**Table of longitudinal speed of sound and formation energy for crystals that contain nickel**

The table below lists the longitudinal speed of sound and formation energy of 15 crystals that contain nickel, all calculated with SevenNet-0 in SevenNet.

| crystal | structure | longitudinal speed of sound (km/s) | formation energy (eV/atom) |
|---|---|---|---|
| BeAl2Ni3 | P-3m1 | 5.99 | −0.590 |
| Al5Ni3CuRh | P4mm | 5.64 | −0.674 |
| Ni3PdSi8 | Cmmm | 5.58 | −0.338 |
| Ni4Pd | C2/m | 5.54 | 0.057 |
| Co2NiPd | Pmmm | 5.53 | 0.097 |
| Co2Ni | CdI2 type | 5.44 | 0.001 |
| Nb8Ni2SiSn | P422 | 5.44 | −0.186 |
| MnCo2Ni | Pmm2 | 4.86 | 0.039 |
| MnFeCo3Ni3 | R-3m | 4.69 | −0.024 |
| NiPtSi | I-4m2 | 4.48 | −0.608 |
| NiCuIr2 | P-6m2 | 4.41 | 0.115 |
| NiCu5AgPt | Pmm2 | 4.37 | 0.001 |
| ThNi2H2 | P6/mmm | 4.21 | −0.417 |
| NiGe | CsCl type | 4.13 | −0.105 |
| Ni2Pt2SiGe3 | Pm | 3.88 | −0.442 |

The longitudinal speed of sound and the formation energy vary largely independently of each other across the table. Although their longitudinal speed of sound is nearly identical, 5.58 km/s for Ni3PdSi8 and 5.53 km/s for Co2NiPd, the two differ clearly in formation energy, with −0.338 eV/atom and 0.097 eV/atom.